Crystals of space group P4/mmm: minimum direct gap, density and volume per atom

The table below collects the minimum direct gap, density and volume per atom of 7 crystals of space group P4/mmm, all of them calculated with WC in SIESTA.

```
crystal    minimum direct gap (eV)  density (g/cm³)  volume per atom (Å³)
BaSrF4                         6.9            4.685                 17.78
SrCdF4                         4.2            5.247                 14.56
Sr2ZrSnO6                      2.6            5.762                 13.87
ZrSnPb2O6                      2.3            8.527                 14.03
ZrTiPb2O6                      1.6            8.131                 13.26
Mg2ZrHfO6                      1.2            5.122                 13.43
MgScNO                         0.8            3.891                 10.59
```

Comparing the minimum direct gap with the volume per atom, one finds that the two mostly rise together, a larger minimum direct gap going with a larger volume per atom in most of the table. Compare Sr2ZrSnO6 and ZrSnPb2O6. Although the minimum direct gap of Sr2ZrSnO6 is larger (2.6 eV against 2.3 eV), its volume per atom (13.87 Å³) is smaller than the 14.03 Å³ of ZrSnPb2O6. Among these crystals the minimum direct gap is largest for BaSrF4, at 6.9 eV, and smallest for MgScNO, at 0.8 eV. Averaged over the 3 crystals that contain strontium, the minimum direct gap comes to 4.6 eV, compared with 1.5 eV for the remainder.